Each of the 15 crystals that contain sulfur in the table has its longitudinal speed of sound, bulk modulus and Debye temperature from a calculation with PBEsol, run in VASP.

| crystal | structure | longitudinal speed of sound (km/s) | bulk modulus (GPa) | elastic Debye temperature (K) |
|---|---|---|---|---|
| Hg3Se2S | I-4m2 | 3.06 | 54 | 150.8 |
| Na3SbS4 | I-43m | 3.38 | 25 | 176.4 |
| Pb4Te2SeS | C2/m | 3.27 | 50 | 198.2 |
| CuAgS | Cmcm | 3.43 | 52 | 210.6 |
| GaCd2AgSe2S2 | Fmm2 | 3.99 | 61 | 211.9 |
| Cu2HgSiTe3S | Cm | 3.77 | 59 | 219.0 |
| Pb4SeS3 | Pm-3m | 3.56 | 58 | 222.0 |
| K4Li4Te3S | I4mm | 3.55 | 21 | 227.7 |
| Mg3CdTeSeS2 | Pmm2 | 4.42 | 50 | 231.4 |
| CdPbS2 | R-3m | 3.92 | 72 | 233.7 |
| Y2S3 | P-3m1 | 4.90 | 73 | 253.0 |
| Ge2SnS3 | P3m1 | 4.25 | 51 | 285.0 |
| AlInS3 | R-3 | 5.81 | 90 | 368.4 |
| NaCrS2 | P-3m1 | 5.95 | 66 | 434.9 |
| ZrS | NiAs type | 6.78 | 154 | 501.0 |

The highest longitudinal speed of sound belongs to ZrS (6.78 km/s), the lowest longitudinal speed of sound to Hg3Se2S (3.06 km/s). As a rule, though not without exceptions, a higher longitudinal speed of sound goes with a higher Debye temperature in this table. The tendency does not hold for GaCd2AgSe2S2 and K4Li4Te3S. The longitudinal speed of sound of GaCd2AgSe2S2 is higher (3.99 km/s against 3.55 km/s), but its Debye temperature is lower (211.9 K against 227.7 K). Some of the crystals listed exist only on paper. The calculations do not tell which of them can be made.